We calculated the volume per atom and band gap of 16 crystals of space group R3m that contain sulfur with PBE in VASP. The results are collected in the table. Mean atomic masses are obtained from the chemical formula, not from the calculations. PBE usually gives volumes slightly larger than measured, and so densities slightly too low.

| crystal | volume per atom (Å³) | band gap (eV) | mean atomic mass (u) |
|---|---|---|---|
| MgS | 23.05 | 3.4 | 28.18 |
| Zn5Se4S | 22.90 | 1.2 | 67.48 |
| Zr4SeS7 | 24.31 | 0.4 | 55.69 |
| CrCuS2 | 16.48 | 0.4 | 44.92 |
| CrAuS2 | 18.22 | 0.4 | 78.27 |
| SrSnS3 | 24.72 | 0.3 | 60.50 |
| Sn4PbTe4S | 31.88 | 0.2 | 122.45 |
| Zn5Cd2Te6S | 29.98 | 0.2 | 96.38 |
| Zn5Sn2SeS6 | 23.78 | 0.2 | 59.69 |
| CdSnSeS | 24.30 | 0.2 | 85.54 |
| In4CdAs4S | 29.02 | 0.0 | 90.34 |
| AlCuS2 | 19.03 | 0.0 | 38.66 |
| LaFeS3 | 20.19 | 0.0 | 58.19 |
| Zn3Hg2Se2S3 | 24.13 | 0.0 | 85.14 |
| Co3Si2SeS | 13.33 | 0.0 | 49.14 |
| Cd5Te2Se2S | 31.51 | 0.0 | 100.73 |

Sn4PbTe4S shows the largest volume per atom in the table, 31.88 Å³, while Co3Si2SeS shows the smallest, 13.33 Å³. As a tendency, the volume per atom is larger for the crystals with a higher mean atomic mass. The tendency fails for CrAuS2 and Zr4SeS7. Although CrAuS2 has the higher mean atomic mass, 78.27 u against 55.69 u, its volume per atom of 18.22 Å³ is smaller than the 24.31 Å³ of Zr4SeS7. SrSnS3 and Zn3Hg2Se2S3 form another exception. Although Zn3Hg2Se2S3 has the higher mean atomic mass of the two, at 85.14 u compared with 60.50 u, its volume per atom of 24.13 Å³ is smaller than the 24.72 Å³ of SrSnS3. The 3 crystals that contain tellurium have a mean volume per atom of 31.12 Å³. For the others, the mean is 21.80 Å³.